**Computed elastic constant C12, volume per atom and elastic constant C44 for crystals that contain nitrogen**

We calculated the elastic constant C12, volume per atom and elastic constant C44 of 19 crystals that contain nitrogen with PET-OMat-S+D3(BJ), using UPET 0.3.1, and list them in the following table. The mean atomic mass is not a calculated result but follows from the chemical formula.

```
crystal,C12 (GPa),volume per atom (Å³),C44 (GPa),mean atomic mass (u)
Hf2BrN2Cl (R3m),84,17.5,0.8,83.4
Zr2BrN2Cl (R3m),75,17.8,7.2,54.3
LaNbN2Cl2 (R3m),76,18.9,12.6,55.1
V3In3N8 (P-6),131,14.8,16.1,43.5
YGaN2 (P-4m2),58,14.6,20.9,46.7
Zr3Si3N8 (P-6),115,13.5,28.4,33.6
CdSiN2 (R3m),85,12.2,46.0,42.1
Ca3AsN (Pm-3m),22,20.8,51.1,41.8
Ca3SbN (Pm-3m),24,22.2,53.8,51.2
Y2ScInN4 (R3m),99,13.1,92.3,49.2
Sc3In2N5 (R-3m),108,11.8,96.5,43.5
MgZrN2 (R-3m),100,11.3,99.0,35.9
ScAlIn2N4 (R3m),132,11.2,106.1,44.7
Mg2SiSnN4 (I-4),101,12.2,120.5,31.4
Al3Ga4InN8 (R-3m),124,9.5,121.1,36.7
YScAlN3 (P3m1),135,11.2,123.7,33.8
YScN2 (P4/mmm),85,12.9,137.2,40.5
Y2Sc3N5 (I4/mmm),87,12.6,139.2,38.3
Sc2AlGaN4 (P4/mmm),70,10.2,157.7,30.3
```

Values of elastic constant C44 range from 0.8 GPa for Hf2BrN2Cl to 157.7 GPa for Sc2AlGaN4. A higher elastic constant C44 mostly goes with a smaller volume per atom, though not in every case. Exceptions exist. One is Ca3SbN, whose elastic constant C44 of 53.8 GPa is higher than the 16.1 GPa of V3In3N8, while its volume per atom of 22.2 Å³ is larger than the 14.8 Å³ of V3In3N8. Such calculations leave open whether all of these crystals can be made. Several are so far only on paper.